# Computed density of states near the Fermi level and Fermi velocity for crystals of three elements

All values in the table were calculated with PBE in VASP and give the density of states near the Fermi level and Fermi velocity of 11 crystals of three elements.

| crystal | structure | DOS within 0.2 eV of the Fermi level (states/eV per atom) | mean Fermi velocity (×10⁵ m/s) |
|---|---|---|---|
| TiCu2Ag | I-4m2 | 0.85 | 2.7 |
| VGe2Sb | R3m | 0.84 | 2.4 |
| Mg2MnIn | Heusler | 0.64 | 5.4 |
| Al2CoNi | P2/m | 0.69 | 3.4 |
| YNiC2 | Amm2 | 0.32 | 3.5 |
| InAg2Au | Heusler | 0.28 | 12.8 |
| SiSn2C | R3m | 0.21 | 3.8 |
| ZnGeSb2 | R3m | 0.24 | 5.0 |
| TaNbC2 | P4/mmm | 0.34 | 8.5 |
| Ti2ZnPd | P4/mmm | 1.11 | 2.6 |
| TiAlRu2 | P4/mmm | 0.64 | 3.8 |

In general, the density of states near the Fermi level is lower for crystals whose Fermi velocity is higher. Against this tendency, TaNbC2 has a higher Fermi velocity than SiSn2C (8.5 ×10⁵ m/s and 3.8 ×10⁵ m/s) and still a higher density of states near the Fermi level (0.34 states/eV per atom and 0.21 states/eV per atom). Likewise, Mg2MnIn has a higher Fermi velocity than YNiC2 (5.4 ×10⁵ m/s vs. 3.5 ×10⁵ m/s) but a higher density of states near the Fermi level (0.64 states/eV per atom vs. 0.32 states/eV per atom). Crystals that contain titanium (3 in the table) average 0.87 states/eV per atom in density of states near the Fermi level, the others 0.45 states/eV per atom. The density of states near the Fermi level is highest for Ti2ZnPd (1.11 states/eV per atom) and lowest for SiSn2C (0.21 states/eV per atom).